For this exercise we took 13 crystals that contain phosphorus and calculated their shear modulus, elastic constant C12 and elastic constant C11 with PBE+D3, using SIESTA. The results are in the table.

| crystal | structure | shear modulus (GPa) | C12 (GPa) | C11 (GPa) |
|---|---|---|---|---|
| Al2PN | R3m | 55 | 76.46 | 180.8 |
| Al2AsP | R3m | 43 | 47.09 | 141.3 |
| Al5As3P2 | R3m | 43 | 47.22 | 141.2 |
| Ga3SbP2 | I-4m2 | 40 | 20.47 | 128.3 |
| AlGaSbP | P3m1 | 36 | 40.60 | 116.6 |
| MgZnPF | P-6m2 | 33 | 78.64 | 130.7 |
| InP | zinc blende | 30 | 47.39 | 86.4 |
| In5AsP4 | I-4 | 30 | 40.51 | 93.5 |
| In4As3P | P-43m | 26 | 44.58 | 78.1 |
| Li4PH | I4_1/a | 16 | 26.82 | 47.2 |
| Mg2PCl | R3m | 11 | 40.33 | 72.1 |
| Mg2PI | R3m | 10 | 33.45 | 64.4 |
| Mg2PBr | R3m | 10 | 37.88 | 63.4 |

As a rule, a higher shear modulus went along with a higher elastic constant C11 in this table. The rule was a tendency, and it had exceptions. The trend did not hold for every pair. Li4PH had the higher shear modulus (16 GPa against 10 GPa), yet its elastic constant C11 (47.2 GPa) was lower than that of Mg2PI (64.4 GPa). Averaged over the 4 crystals that contain aluminium, the shear modulus was 44 GPa. Averaged over the others, it was 23 GPa.